Calculations with SIESTA at the PW91 level supply the maximum atomic spin moment and maximum gap near the Fermi level of the 9 point defects in crystals that contain titanium assembled in the table. The geometries entering these calculations stem from an earlier relaxation with PBE.

```
crystal        crystal structure                                      defect  max. spin moment of an atom (μB)  max. gap near the Fermi level (eV)
Ti3MnO8                   P6_3mc   O vacancy (site 2 of 4), cell of 23 atoms                             3.490                                 1.0
TiCoO3                       R-3                  Hf-doped, cell of 40 atoms                             2.587                                 0.4
Ti2CdNiO6                     R3                  Ag-doped, cell of 40 atoms                             1.599                                 1.1
ZrHfTi2O8                  I-4m2  Ti vacancy (site 2 of 2), cell of 35 atoms                             0.761                                 2.0
Zr2HfTiO8                     Pm           Li interstitial, cell of 25 atoms                             0.713                                 3.2
Zr2HfTiSi4O16                 C2  Si vacancy (site 1 of 3), cell of 23 atoms                             0.675                                 2.1
Mg2TiGeO6                     R3                   N-doped, cell of 40 atoms                             0.675                                 1.7
BaTiAl2O6                    R-3                  Ge-doped, cell of 40 atoms                             0.265                                 3.0
Hf3TiO8                    I-42m                  La-doped, cell of 24 atoms                             0.231                                 3.4
```

At one end of the range of maximum gaps near the Fermi level stands La-doped Hf3TiO8 with 3.4 eV, at the other Hf-doped TiCoO3 with 0.4 eV. In most of these crystals a larger maximum gap near the Fermi level is matched by a smaller maximum atomic spin moment, although this holds as a tendency rather than a rule. A counterexample is provided by the Li interstitial in Zr2HfTiO8, whose maximum gap near the Fermi level is larger than that of the Si vacancy in Zr2HfTiSi4O16 (3.2 eV against 2.1 eV) while its maximum atomic spin moment is larger (0.713 μB against 0.675 μB).